### Crystals of space group P-3m1 that contain sulfur: volume per atom, density and band gap

For 6 crystals of space group P-3m1 that contain sulfur, the table gives the volume per atom, density and band gap. The calculations used rVV10 as implemented in Quantum ESPRESSO.

| crystal | volume per atom (Å³) | density (g/cm³) | band gap (eV) |
|---|---|---|---|
| Sc2Ge2S5 | 21.350 | 3.4 | 1.1 |
| NbSn3S8 | 23.123 | 4.2 | 0.0 |
| Sc2Ge2Se3S2 | 23.009 | 4.3 | 0.9 |
| Mo2Se3S | 20.554 | 6.2 | 0.5 |
| TaWS4 | 19.242 | 7.1 | 0.0 |
| WSeS | 20.015 | 8.2 | 0.8 |

The density tends to be lower in crystals whose volume per atom is larger. Compare NbSn3S8 and Sc2Ge2S5. The volume per atom is 23.123 Å³ for NbSn3S8 and 21.350 Å³ for Sc2Ge2S5. The density of NbSn3S8, 4.2 g/cm³, is nevertheless higher than that of Sc2Ge2S5, 3.4 g/cm³. The higher density of NbSn3S8 relative to Sc2Ge2S5 comes from its heavier atoms. The mean atomic mass is 58.79 u for NbSn3S8 and 43.94 u for Sc2Ge2S5. This outweighs the larger volume per atom of NbSn3S8. NbSn3S8 has the largest volume per atom, at 23.123 Å³, and TaWS4 the smallest, at 19.242 Å³.